## Data on volume per atom, band gap and density for crystals that contain gallium

Calculations with r2SCAN in VASP 6.6.1 give the volume per atom, band gap and density of 7 crystals that contain gallium, collected in the table.

```
crystal      structure  volume per atom (Å³)  band gap (eV)  density (g/cm³)
Ti4Al3Ga          Cmmm                  15.9           0.00            4.470
Al3GaSb4         I-42m                  29.4           1.11            4.502
AlGaIn2SbP3       Pmm2                  24.9           0.64            4.503
GaInAsP         P222_1                  24.2           0.79            4.990
Ga3PN2            P3m1                  14.1           0.00            5.261
ThGa4Co           Cmcm                  17.6           0.00            8.947
GaPt2            P-62m                  14.9           0.00           17.056
```

With 29.4 Å³, Al3GaSb4 shows the largest volume per atom. Ga3PN2 shows the smallest, with 14.1 Å³. In most cases, the band gap is larger where the volume per atom is larger.

Compared with GaInAsP, AlGaIn2SbP3 has a larger volume per atom, 24.9 Å³ against 24.2 Å³, and nevertheless a smaller band gap, 0.64 eV against 0.79 eV. For the 3 crystals that contain aluminium, the volume per atom averages 23.4 Å³, compared with 17.7 Å³ for the rest.